For 8 crystals of space group Pmmm that contain sulfur, the volumes per atom were calculated with PET-OMat-S, using UPET, and are collected in the table below. The mean atomic mass is not a result of the calculations. It follows directly from the chemical formula.

| crystal | mean atomic mass (u) | volume per atom (Å³) |
|---|---|---|
| LiSbS2 | 48.21 | 22.971 |
| PbSnS2 | 97.51 | 26.021 |
| Pb4SeS3 | 125.49 | 27.832 |
| Sn2Pb2TeS3 | 109.45 | 28.228 |
| Pb2TeS | 143.51 | 31.270 |
| Pb6Te3SeS2 | 147.42 | 31.811 |
| Sn8Te7S | 117.18 | 31.891 |
| Pb4Te2SeS | 149.38 | 32.214 |

As a tendency, a larger volume per atom goes with a higher mean atomic mass. A few crystals may depart from it. An exception can be seen in Sn8Te7S and Pb2TeS. With a volume per atom of 31.891 Å³ against 31.270 Å³, Sn8Te7S has the larger volume per atom, and still its mean atomic mass is lower: 117.18 u against 143.51 u for Pb2TeS. The largest volume per atom belongs to Pb4Te2SeS, at 32.214 Å³. The smallest volume per atom belongs to LiSbS2, at 22.971 Å³. If we take only the 5 crystals that contain tellurium, the mean volume per atom is 31.083 Å³. The crystals outside this group give a mean of 25.608 Å³.